### Band gap, electron affinity and ionisation energy of films that contain arsenic

We used SIESTA 5.4.2 with WC to calculate the band gap, electron affinity and ionisation energy of 13 films that contain arsenic. The table shows the values. Before these calculations, the structures were relaxed with PBEsol.

| crystal | crystal structure | film | band gap (eV) | electron affinity (eV) | ionisation energy (eV) |
|---|---|---|---|---|---|
| Al5As3P2(100) | I-4m2 | 4.0 Å | 1.96 | 3.61 | 5.6 |
| MgSiAs2(110) | I-42d | 8.4 Å | 0.88 | 4.21 | 5.1 |
| In3SbAsP(010) | Cm | 8.7 Å | 1.11 | 3.71 | 4.8 |
| GaIn2SbAs2(11-20) | P3m1 | 4.3 Å | 1.47 | 3.57 | 5.0 |
| AlIn2As3(010) | Imm2 | 6.3 Å | 0.43 | 4.52 | 5.0 |
| AlAs(11-20) | wurtzite | 4.0 Å | 2.02 | 3.62 | 5.6 |
| GaAgAsBr(010) | Cc | 8.3 Å | 1.27 | 3.69 | 5.0 |
| BaCa2As2(100) | Cmc2_1 | 4.6 Å | 1.18 | 1.46 | 2.6 |
| CaCd2As2(11-20) | P-3m1 | 6.6 Å | 0.31 | 3.99 | 4.3 |
| Ga5As4P(11-20) | R3m | 6.0 Å | 0.22 | 4.79 | 5.0 |
| AlGa4AsP4(11-20) | R3m | 5.8 Å | 0.32 | 5.00 | 5.3 |
| Al3Ga2InAs6(010) | Cm | 6.1 Å | 0.28 | 4.91 | 5.2 |
| Tl3AsSe3(11-20) | R3m | 9.8 Å | 1.08 | 3.50 | 4.6 |

AlGa4AsP4(11-20) has the largest electron affinity, at 5.00 eV, and BaCa2As2(100) the smallest, at 1.46 eV. In general, a larger electron affinity goes with a smaller band gap, with some exceptions. AlAs(11-20) and BaCa2As2(100) go against this tendency. The electron affinity of AlAs(11-20) is larger (3.62 eV against 1.46 eV), yet its band gap is larger (2.02 eV against 1.18 eV). For the 5 crystals that contain gallium, the mean electron affinity is 4.39 eV, against 3.58 eV for the rest.